11 point defects in crystals that contain gallium, each with its density of states near the Fermi level, outward shift of the neighbours and maximum shift of a host atom. The numbers come from my PBEsol calculations in GPAW.

```json
[
  {"crystal": "Al2Ga", "crystal structure": "C2/m", "defect": "Ga-on-Al antisite (next to 6 Al and 6 Ga), cell of 36 atoms", "DOS within 0.4 eV of the Fermi level (states/eV per atom)": 0.40, "mean outward shift of neighbours (Å)": 0.012, "max. shift of a host atom (Å)": 0.02},
  {"crystal": "Ti2Ga2PtRh", "crystal structure": "P-6m2", "defect": "Ga-on-Ti antisite, cell of 36 atoms", "DOS within 0.4 eV of the Fermi level (states/eV per atom)": 0.61, "mean outward shift of neighbours (Å)": 0.010, "max. shift of a host atom (Å)": 0.12},
  {"crystal": "Li3Ga2", "crystal structure": "R-3m", "defect": "Ga vacancy, cell of 34 atoms", "DOS within 0.4 eV of the Fermi level (states/eV per atom)": 0.24, "mean outward shift of neighbours (Å)": -0.154, "max. shift of a host atom (Å)": 2.22},
  {"crystal": "GaInPt", "crystal structure": "half-Heusler", "defect": "Pt-on-Ga antisite, cell of 24 atoms", "DOS within 0.4 eV of the Fermi level (states/eV per atom)": 0.36, "mean outward shift of neighbours (Å)": 0.056, "max. shift of a host atom (Å)": 0.06},
  {"crystal": "GaMoAs", "crystal structure": "Fmm2", "defect": "Mo vacancy, +0.8% biaxial strain in the (110) plane, cell of 26 atoms", "DOS within 0.4 eV of the Fermi level (states/eV per atom)": 0.29, "mean outward shift of neighbours (Å)": -0.010, "max. shift of a host atom (Å)": 0.10},
  {"crystal": "V6GaGe", "crystal structure": "Pm-3", "defect": "Ge vacancy, cell of 31 atoms", "DOS within 0.4 eV of the Fermi level (states/eV per atom)": 1.41, "mean outward shift of neighbours (Å)": 0.014, "max. shift of a host atom (Å)": 0.04},
  {"crystal": "LiGa", "crystal structure": "Fd-3m", "defect": "Ga vacancy, cell of 31 atoms", "DOS within 0.4 eV of the Fermi level (states/eV per atom)": 0.16, "mean outward shift of neighbours (Å)": -0.291, "max. shift of a host atom (Å)": 0.54},
  {"crystal": "ZrAl2Ga", "crystal structure": "I4/mmm", "defect": "Al-on-Zr antisite, cell of 36 atoms", "DOS within 0.4 eV of the Fermi level (states/eV per atom)": 0.32, "mean outward shift of neighbours (Å)": 0.002, "max. shift of a host atom (Å)": 0.04},
  {"crystal": "Hf5Ga3", "crystal structure": "P6_3/mcm", "defect": "Hf vacancy (8-fold site), cell of 31 atoms", "DOS within 0.4 eV of the Fermi level (states/eV per atom)": 0.80, "mean outward shift of neighbours (Å)": -0.085, "max. shift of a host atom (Å)": 0.17},
  {"crystal": "Li3Ga2Ag3", "crystal structure": "P-6m2", "defect": "Ga vacancy (site 1 of 2), cell of 23 atoms", "DOS within 0.4 eV of the Fermi level (states/eV per atom)": 0.33, "mean outward shift of neighbours (Å)": -0.021, "max. shift of a host atom (Å)": 0.08},
  {"crystal": "Ga2InAu2", "crystal structure": "P6_3/mmc", "defect": "Ga-on-In antisite, cell of 30 atoms", "DOS within 0.4 eV of the Fermi level (states/eV per atom)": 0.32, "mean outward shift of neighbours (Å)": -0.091, "max. shift of a host atom (Å)": 0.09}
]
```

The Ge vacancy in V6GaGe has the highest density of states near the Fermi level in the table, 1.41 states/eV per atom. The Ga vacancy in LiGa has the lowest, 0.16 states/eV per atom. The density of states near the Fermi level and the outward shift of the neighbours tend to rise together in this table.

One exception: the Hf vacancy in Hf5Ga3 has a higher density of states near the Fermi level than the Pt-on-Ga antisite in GaInPt, 0.80 states/eV per atom against 0.36 states/eV per atom, but its outward shift of the neighbours is smaller, −0.085 Å against 0.056 Å. Crystals that contain lithium (3 of them) show a mean density of states near the Fermi level of 0.24 states/eV per atom. The others show 0.56 states/eV per atom.